Calculated with LDA in SIESTA, the volume per atom, band gap and formation energy of 19 crystals that contain barium are collected in the table below. Unlike the other columns, the mean atomic mass is taken from the formula rather than calculated.

\begin{tabular}{lrrrrr}
\hline
crystal & structure & mean atomic mass (u) & volume per atom (Å³) & band gap (eV) & formation energy (eV/atom) \\
\hline
Ba2Sr2BiSb & Imm2 & 130.11 & 38.02 & 0.000 & -0.94 \\
Ba2PbAs2 & Cmc2\_1 & 126.34 & 32.17 & 0.169 & -0.96 \\
BaGa3Au2 & P-3m1 & 123.41 & 21.17 & 0.000 & -0.45 \\
BaSn3 & Cu3Au type & 123.37 & 28.95 & 0.000 & -0.51 \\
BaPb2P2 & P-3m1 & 122.74 & 28.90 & 0.000 & -0.37 \\
Ba3Na3BiP2 & P-6 & 83.54 & 29.42 & 0.453 & -0.88 \\
BaSrBrN & P2/m & 79.72 & 25.46 & 1.159 & -1.78 \\
BaRh2B2 & I4/mmm & 72.95 & 16.59 & 0.000 & -0.54 \\
Ba4SnPbO8 & Cmmm & 71.66 & 16.64 & 1.714 & -2.60 \\
Ba2TaRuO6 & Fm-3m & 65.27 & 12.77 & 0.000 & -2.99 \\
BaSi2 & R-3m & 64.50 & 25.16 & 0.000 & -0.42 \\
BaZr2PbO6 & Pmm2 & 62.30 & 14.21 & 3.310 & -3.42 \\
BaZr2PbO6 & P4/mmm & 62.30 & 14.17 & 3.278 & -3.31 \\
Ba2Ca2Cu3HgO8 & P4/mmm & 54.63 & 14.00 & 0.000 & -2.10 \\
BaZr2SnO6 & P4/mmm & 53.45 & 14.12 & 3.079 & -3.25 \\
Ba3CaRu2O9 & P-3m1 & 53.21 & 13.21 & 0.000 & -2.59 \\
Ba2YTaF12 & C222 & 48.28 & 14.52 & 4.694 & -4.10 \\
BaSrTi2O6 & P4mm & 41.67 & 11.91 & 1.779 & -3.71 \\
BaSO4 & Cmcm & 38.90 & 15.94 & 5.664 & -2.53 \\
\hline
\end{tabular}

Crystals with a higher mean atomic mass mostly have a larger volume per atom as well, though not in every case. One exception: Ba2TaRuO6 has the higher mean atomic mass (65.27 u against 38.90 u for BaSO4), yet its volume per atom (12.77 Å³) is smaller than that of BaSO4 (15.94 Å³).